# Table of minimum direct gap, effective hole mass and mean nearest-neighbour distance for crystals that contain thallium

I calculated minimum direct gap, effective hole mass and mean nearest-neighbour distance for 13 crystals that contain thallium with PBEsol, using GPAW. The results are collected in the table below.

\begin{tabular}{lrrrr}
\hline
crystal & structure & minimum direct gap (eV) & hole mass (mₑ) & mean nearest-neighbour distance (Å) \\
\hline
TlPbI3 & cubic perovskite & 1.011 & 0.091 & 3.337 \\
TlBr & CsCl type & 1.525 & 0.300 & 3.385 \\
TlBiI4 & Cmmm & 0.916 & 0.406 & 3.108 \\
MgZnTl2H6 & Fm-3m & 0.731 & 0.486 & 2.051 \\
NaTlI2 & P4/mmm & 2.310 & 0.567 & 3.497 \\
CsRbYTlCl6 & F-43m & 3.815 & 0.586 & 2.909 \\
TlPbBr3 & Pnma & 2.474 & 0.651 & 3.063 \\
CsTlF2 & P4/mmm & 3.250 & 0.698 & 2.869 \\
RbTlO & P4/nmm & 1.024 & 0.947 & 2.310 \\
NaTlO2 & R-3m & 0.788 & 1.096 & 2.339 \\
CsTiTlBr6 & P3m1 & 1.490 & 1.246 & 2.705 \\
InTlB2O6 & R-3 & 2.296 & 1.447 & 1.547 \\
CsHfTlF6 & P3m1 & 5.854 & 2.612 & 2.208 \\
\hline
\end{tabular}

Sorting by mean nearest-neighbour distance shows a tendency: the crystals with a larger mean nearest-neighbour distance mostly have a smaller effective hole mass. This does not hold for CsTlF2 and MgZnTl2H6. Although CsTlF2 has the larger mean nearest-neighbour distance (2.869 Å against 2.051 Å), its effective hole mass of 0.698 mₑ is larger than that of MgZnTl2H6, 0.486 mₑ.

I also find the tendency broken by NaTlI2 and TlPbI3. The mean nearest-neighbour distance of NaTlI2 is larger, 3.497 Å compared with 3.337 Å, but its effective hole mass of 0.567 mₑ is larger than the 0.091 mₑ of TlPbI3. The largest value of mean nearest-neighbour distance in this set, 3.497 Å, is that of NaTlI2. The smallest, 1.547 Å, is that of InTlB2O6.

Whether every crystal listed here can actually be made is not settled by calculations of this kind. Some are known only on paper.